Reading a table of crystals of three elements: Fermi velocity and maximum atomic spin moment

Consider the following 9 crystals of three elements. Their Fermi velocity and maximum atomic spin moment were calculated using SIESTA 5.4.2 at the LDA level, and the results are given in the table. It should be borne in mind that the atomic positions and cell shapes come from a prior relaxation with r2SCAN.

```
crystal                mean Fermi velocity (×10⁵ m/s)  max. spin moment of an atom (μB)
CoCu2Sn (Heusler)                                3.55                             0.815
Al2CoRh (P4/mmm)                                 3.27                             0.000
CoPtMo2 (P3m1)                                   3.25                             0.775
CoRuMo2 (P3m1)                                   3.21                             0.677
AlCoCu (half-Heusler)                            2.78                             0.000
TaAlCo2 (Heusler)                                2.25                             0.634
TiAlFe2 (Heusler)                                2.13                             0.578
AlCoAg (half-Heusler)                            1.75                             1.264
NaNiO2 (C2/m)                                    1.38                             0.694
```

No clear tendency links the Fermi velocities to the maximum atomic spin moments of these crystals. Al2CoRh and CoPtMo2 have almost the same Fermi velocity, 3.27 ×10⁵ m/s and 3.25 ×10⁵ m/s, but clearly different maximum atomic spin moments: 0.000 μB and 0.775 μB.